### Computed maximum atomic spin moment, distance to the site's neighbours and change in volume per atom in point defects in crystals that contain oxygen

The following 13 point defects in crystals that contain oxygen are listed with their maximum atomic spin moment, distance to the site's neighbours and change in volume per atom, as calculated with r2SCAN in the program VASP.

```
crystal    crystal structure                      defect  max. spin moment of an atom (μB)  mean distance to neighbours (Å)  change in volume (%)
La3ScO6                 Amm2                     16.7% F                             0.182                           2.7302                 2.858
KReO4                 I4_1/a  Sr-doped, cell of 24 atoms                             0.280                           2.6437                −4.662
Mg2SiSnO6                 R3   B-doped, cell of 40 atoms                             0.223                           2.1828                 1.284
Mg4CdO5                I-4m2                       20% N                             0.700                           2.1000                 2.784
SiGe3O8                   P2  In-doped, cell of 24 atoms                             0.238                           2.0988                 5.296
NbInO4                  P2/c  Sn-doped, cell of 24 atoms                             0.230                           2.0677                 1.333
Mg3CdO4                P-4m2  Cu-doped, cell of 32 atoms                             0.663                           1.9840                −0.296
MnAl2O4               spinel  Fe-doped, cell of 28 atoms                             4.445                           1.9804                −0.523
ZnSnO3                   R3c   V-doped, cell of 40 atoms                             1.042                           1.9738                −1.509
SnO2                P4_2/mnm  Co-doped, cell of 24 atoms                             0.885                           1.9257                −3.411
BPO4                     I-4                      20% Zn                             0.125                           1.8720                 8.780
K2MoO4                spinel                     12.5% V                             0.241                           1.7213                −0.372
RbSO2F                P2_1/m                     12.5% H                             0.366                           1.3695                −0.410
```

The largest change in volume per atom in the table belongs to BPO4 with 20% Zn (8.780 %), the smallest to Sr-doped KReO4 (−4.662 %). The maximum atomic spin moment and the change in volume per atom broadly move in opposite directions: where the maximum atomic spin moment is larger, the change in volume per atom is mostly smaller. Mg4CdO5 with 20% N and K2MoO4 with 12.5% V go against this tendency. The maximum atomic spin moment of Mg4CdO5 with 20% N is larger (0.700 μB against 0.241 μB), while its change in volume per atom is larger: 2.784 % against −0.372 %. Fe-doped MnAl2O4 and Sr-doped KReO4 also go against the trend. Fe-doped MnAl2O4 has the larger maximum atomic spin moment of the two, 4.445 μB against 0.280 μB, and still its change in volume per atom is larger, with −0.523 % for Fe-doped MnAl2O4 and −4.662 % for Sr-doped KReO4. With 0.238 μB and 0.241 μB, In-doped SiGe3O8 and K2MoO4 with 12.5% V are nearly matched in maximum atomic spin moment. In change in volume per atom, however, they differ clearly: 5.296 % for In-doped SiGe3O8 and −0.372 % for K2MoO4 with 12.5% V.